Calculated mean nearest-neighbour distance, minimum direct gap, electron affinity and surface energy for a set of films that contain scandium

The following table summarizes calculated mean nearest-neighbour distance, minimum direct gap, electron affinity and surface energy for 8 films that contain scandium. The calculations employed r2SCAN as implemented in the unnamed plane-wave code.

| crystal | crystal structure | film | mean nearest-neighbour distance (Å) | minimum direct gap (eV) | electron affinity (eV) | surface energy (J/m²) |
|---|---|---|---|---|---|---|
| ScInCdO4(11-20) | R3m | 6.8 Å | 2.0732 | 2.1 | 3.77 | 1.11 |
| YSc2N3(001) | Cmcm | 4.7 Å | 2.1364 | 1.1 | 2.15 | 1.11 |
| ScGaN2(10-10) | R-3m | 3.6 Å | 1.9622 | 1.6 | 3.28 | 1.86 |
| CuScO2(11-20) | R-3m | 8.0 Å | 1.8746 | 2.5 | 1.68 | 1.23 |
| Sc2GaN3(100) | Cmc2_1 | 5.4 Å | 2.0034 | 1.4 | 1.91 | 1.66 |
| ScTaO4(010) | P2/c | 5.7 Å | 1.9132 | 4.6 | 2.95 | 1.01 |
| Li2ScInO4(100) | I-4m2 | 8.5 Å | 2.0927 | 3.5 | 2.30 | 0.96 |
| Sc2InN3(10-10) | P-3m1 | 11.1 Å | 2.1257 | 0.5 | 3.27 | 3.05 |

A higher surface energy is, for the most part, accompanied by a smaller minimum direct gap. A counterexample is given by ScGaN2(10-10) and YSc2N3(001). With a surface energy of 1.86 J/m², ScGaN2(10-10) exceeds YSc2N3(001) (1.11 J/m²) in this respect, but its minimum direct gap, 1.6 eV, is larger than the 1.1 eV found for YSc2N3(001).